This table holds band gap and effective electron mass of 15 crystals of space group P1 that contain oxygen. Each value is a PBEsol result from VASP.

```
crystal         band gap (eV)  electron mass (mₑ)
AlIn5WO12                2.26               0.273
Sc2AlGa4InO12            2.64               0.313
Mg3ZnSi2Sn2O12           2.21               0.358
Sc7Ga5Ge6O30             3.26               0.406
Na6Li2HfO6               2.92               0.429
Mg4Si2GeSnO12            2.83               0.467
Si2As3PO14               2.69               0.494
ZrHfSiO6                 4.73               0.597
Ba3SrSn4O8               1.46               0.674
ZrSi2GeO8                4.53               0.752
K8TiPbO8                 1.91               0.781
TaNbV2O10                1.60               1.206
Ti2Si3SnO12              3.65               1.311
Nb2SbAsO8                1.77               1.403
HfSiCO6                  4.66               1.957
```

HfSiCO6 has the largest effective electron mass in the table, 1.957 mₑ. AlIn5WO12 has the smallest, 0.273 mₑ. Across these crystals, effective electron mass does not follow band gap in any clear way. The band gap of ZrHfSiO6 (4.73 eV) hardly differs from that of HfSiCO6 (4.66 eV). Their effective electron mass, at 0.597 mₑ and 1.957 mₑ, differs a good deal.